This table gives calculated density of states near the Fermi level, energy above the bulk and mean nearest-neighbour distance of 9 sheets that contain zirconium. The calculations were done with LDA in CP2K 2026.2.

| crystal | form | DOS within 0.2 eV of the Fermi level (states/eV per atom) | energy above the bulk (J/m²) | mean nearest-neighbour distance (Å) |
|---|---|---|---|---|
| ZrMoS4 | single layer | 0.59 | 0.381 | 2.43 |
| ZrTe2 | 3 layers | 0.30 | 0.320 | 2.86 |
| ZrTiPTe2 | single layer | 0.45 | 0.291 | 2.62 |
| ZrSnS4 | 2 layers | 0.13 | 0.265 | 2.53 |
| ZrTeSe | 3 layers | 0.24 | 0.245 | 2.72 |
| ZrSnSe4 | 2 layers | 0.24 | 0.231 | 2.66 |
| ZrTiTe2N | 2 layers | 0.39 | 0.228 | 2.46 |
| ZrCl | single layer | 0.25 | 0.204 | 2.59 |
| YZrCl2 | 2 layers | 0.97 | 0.196 | 2.64 |

Knowing the density of states near the Fermi level of a crystal in this table says little about its mean nearest-neighbour distance.